# Computed band gap on the k-point mesh and maximum atomic spin moment of crystals that contain tin

The table holds calculated band gap on the k-point mesh and maximum atomic spin moment. It covers 10 crystals that contain tin. The method is PBE+U, and the program is VASP. Gaps under 0.1 eV are given as zero.

| crystal | structure | gap on the k-point mesh (eV) | max. spin moment of an atom (μB) |
|---|---|---|---|
| EuCo9Sn2 | I4_1/amd | 0.00 | 6.7 |
| KNa3EuSn6 | P6_3/mmc | 0.00 | 6.7 |
| Gd14Sn3As12 | R3 | 0.00 | 7.0 |
| Gd3Zr2AlSn3 | P6_3/mcm | 0.00 | 7.0 |
| Gd5SnPb3 | P6_3/mcm | 0.00 | 7.1 |
| Eu5ZrSn4O15 | R-3m | 0.30 | 6.7 |
| La3MnSnO8 | Cmcm | 0.61 | 2.1 |
| RbVSn3O9 | P-6c2 | 1.60 | 0.0 |
| RbCoSnF7 | Cmcm | 2.63 | 2.8 |
| Rb2Ni3SnF12 | R-3m | 3.03 | 1.8 |

The maximum atomic spin moment ranges from 0.0 μB for RbVSn3O9 to 7.1 μB for Gd5SnPb3. Crystals with a larger maximum atomic spin moment mostly have a smaller band gap on the k-point mesh. RbCoSnF7 and La3MnSnO8 are one exception to this. The maximum atomic spin moment of RbCoSnF7 is larger (2.8 μB against 2.1 μB). Its band gap on the k-point mesh is larger (2.63 eV against 0.61 eV).